# Calculated ionisation energy and minimum direct gap of films with (110) faces that contain sulfur

The following table lists 7 films with (110) faces that contain sulfur together with their ionisation energy and minimum direct gap, values that were obtained from PBE calculations carried out in VASP. Before these calculations were carried out, the crystal structures had been relaxed with a different method, PBEsol.

```
crystal      crystal structure    film  ionisation energy (eV)  minimum direct gap (eV)
CuBS2(110)               I-42d   5.3 Å                   5.594                     1.14
InAgS2(110)              I-42d   8.2 Å                   5.813                     1.27
PbS(110)             rock salt   8.3 Å                   4.546                     1.37
CdS(110)           zinc blende  10.3 Å                   5.925                     1.64
AgGaS2(110)              I-42d   8.0 Å                   5.946                     1.76
GeS2(110)                I-42d   9.8 Å                   6.625                     2.02
ZnS(110)           zinc blende   5.7 Å                   5.956                     2.53
```

Of all the crystals listed, GeS2(110) shows the highest ionisation energy (6.625 eV), while the lowest ionisation energy belongs to PbS(110) (4.546 eV). Looking across the table, the minimum direct gap is mostly larger where the ionisation energy is higher, even if this does not hold for every pair of crystals. An exception can be seen in CuBS2(110) compared with PbS(110), since CuBS2(110) has a higher ionisation energy (5.594 eV as opposed to 4.546 eV) but a smaller minimum direct gap (1.14 eV as opposed to 1.37 eV).